Listed below are the quasiparticle mass enhancement, maximum lasting d-shell moment and maximum instantaneous d-shell moment of 11 crystals that contain germanium, as calculated with PBEsol+DMFT in w2dynamics 1.1.5 on the bands of Quantum ESPRESSO 7.5. All calculations start from structures relaxed beforehand with r2SCAN. DMFT describes the paramagnet at 600 K. Keep in mind that the mean atomic mass comes from the chemical formula, not from the calculations.

```
crystal        structure  mass enhancement  max. lasting moment of a d shell (μB)  max. instantaneous moment of a d shell (μB)  mean atomic mass (u)
MoSiGe              F222             1.070                                    0.1                                          1.7                    66
CoSiGe            P4/nmm             1.140                                    0.0                                          1.3                    53
LiCo2Ge          Heusler             1.467                                    0.1                                          1.4                    49
Ga4Co6Ge3Sn           C2             1.419                                    0.2                                          1.4                    69
TiVGe             I4/mmm             1.242                                    0.2                                          1.9                    57
V3Ge               Pm-3n             1.322                                    0.3                                          1.9                    56
PdGe         zinc blende             1.012                                    0.0                                          0.8                    90
ZrFe6Ge4            R-3m             3.843                                    1.6                                          2.2                    65
NiPtSiGe          Pmn2_1             1.114                                    0.0                                          1.0                    89
TaMoSi2Ge2          Amm2             1.046                                    0.1                                          1.7                    80
TiGe2               Fddd             1.116                                    0.1                                          1.6                    64
```

In most cases, the crystal with the larger maximum lasting d-shell moment also has the larger maximum instantaneous d-shell moment. This does not hold for Ga4Co6Ge3Sn and MoSiGe. The maximum lasting d-shell moment of Ga4Co6Ge3Sn is larger (0.2 μB against 0.1 μB), but its maximum instantaneous d-shell moment of 1.4 μB is smaller than the 1.7 μB of MoSiGe. Looking at the maximum instantaneous d-shell moment column, the values range from 0.8 μB for PdGe up to 2.2 μB for ZrFe6Ge4.